### Computed formation energy, density and mean nearest-neighbour distance for crystals that contain boron

What follows are the calculated formation energy, density and mean nearest-neighbour distance of 16 crystals that contain boron. The method was r2SCAN, and the program was the unnamed code. The calculations did not produce the mean atomic mass. It follows from the formula of each crystal.

```
crystal	formation energy (eV/atom)	density (g/cm³)	mean atomic mass (u)	mean nearest-neighbour distance (Å)
BaGaBO3F2 (P-62c)	-3.057	5.1	38.0	1.765
LiGeBO4 (I-4)	-2.259	3.7	22.1	1.587
AgSiBO4 (I-4)	-2.219	4.5	30.1	1.624
Ti4BN3 (Pm-3m)	-1.637	5.1	30.5	2.145
Li2InBS4 (I-4)	-1.019	3.0	33.5	2.137
ScB2 (P6/mmm)	-0.916	3.7	22.2	2.053
HfNbB2 (R-3m)	-0.608	9.3	73.3	2.335
ScBP2 (P-3m1)	-0.484	3.2	29.4	2.255
Al2Ga3In2BP8 (Pm)	-0.412	3.8	47.0	2.297
Al3B3SbN5 (Amm2)	-0.359	3.1	25.4	1.649
Ga3InB2P6 (C2)	-0.331	4.2	44.3	2.132
Ta8BC3 (P422)	-0.292	15.8	124.5	2.412
Ga3B2As5 (R3m)	-0.122	5.3	60.5	2.237
GaBSbAs (P3m1)	0.154	5.6	69.3	2.317
La2B3C (Amm2)	0.167	4.7	53.7	1.879
Al2InB3Sb5As (P1)	0.189	5.2	73.7	2.322
```

Crystals with a larger mean nearest-neighbour distance tend to have a higher mean atomic mass as well. Compare ScBP2 with La2B3C. The mean nearest-neighbour distance is 2.255 Å for ScBP2 and 1.879 Å for La2B3C. The mean atomic mass is 29.4 u for ScBP2 and 53.7 u for La2B3C. So ScBP2 has the larger mean nearest-neighbour distance but the lower mean atomic mass. At the top of the mean nearest-neighbour distance scale sits Ta8BC3, with 2.412 Å. At the bottom sits LiGeBO4, with 1.587 Å.